**Table of minimum direct gap, electron affinity and ionisation energy for films with (001) faces**

Below are 14 films with (001) faces with their minimum direct gap, electron affinity and ionisation energy. Every value comes from an HSE06 calculation in VASP 6.6.1. All calculations start from structures that had been relaxed with PBEsol.

| crystal | crystal structure | film | minimum direct gap (eV) | electron affinity (eV) | ionisation energy (eV) |
|---|---|---|---|---|---|
| NaAsF6(001) | Fm-3m | 8.1 Å | 7.72 | 3.99 | 11.7 |
| LiAlO2(001) | P4_12_12 | 6.3 Å | 5.47 | 2.06 | 7.5 |
| CaBr2(001) | Pnnm | 6.5 Å | 5.25 | 1.83 | 7.0 |
| SiO2(001) | P4_32_12 | 5.3 Å | 5.00 | 4.16 | 9.1 |
| Ta2O5(001) | C2/c | 5.4 Å | 4.11 | 4.52 | 8.5 |
| BiAsO4(001) | I4_1/a | 11.6 Å | 4.09 | 4.26 | 8.2 |
| SnF2(001) | P4_12_12 | 10.2 Å | 3.93 | 2.22 | 6.1 |
| TiO2(001) | Pbcn | 7.3 Å | 3.63 | 4.02 | 7.6 |
| Zr3S2O4(001) | – | 8 Å, S at the surface | 2.75 | 4.80 | 7.3 |
| Mg2Cd3O5(001) | – | 12 Å, Mg at the surface | 2.62 | 4.12 | 5.9 |
| InCl(001) | – | 9 Å, In at the surface | 2.47 | 3.11 | 5.4 |
| SnS2(001) | Fd-3m | 10.3 Å | 1.76 | 4.81 | 6.6 |
| Li4NF(001) | I4_1/a | 9.8 Å | 1.74 | 1.38 | 3.0 |
| CdAs(001) | Pbca | 8.0 Å | 1.49 | 3.57 | 5.0 |

The ionisation energy and the minimum direct gap tend to rise together: a higher ionisation energy usually comes with a larger minimum direct gap. Compare Ta2O5(001) with LiAlO2(001): a higher ionisation energy for Ta2O5(001) (8.5 eV against 7.5 eV) comes with a smaller minimum direct gap (4.11 eV against 5.47 eV). Another exception: BiAsO4(001) has a higher ionisation energy than CaBr2(001) (8.2 eV against 7.0 eV), yet its minimum direct gap is smaller, 4.09 eV compared with 5.25 eV. The highest ionisation energy belongs to NaAsF6(001) (11.7 eV), the lowest ionisation energy to Li4NF(001) (3.0 eV).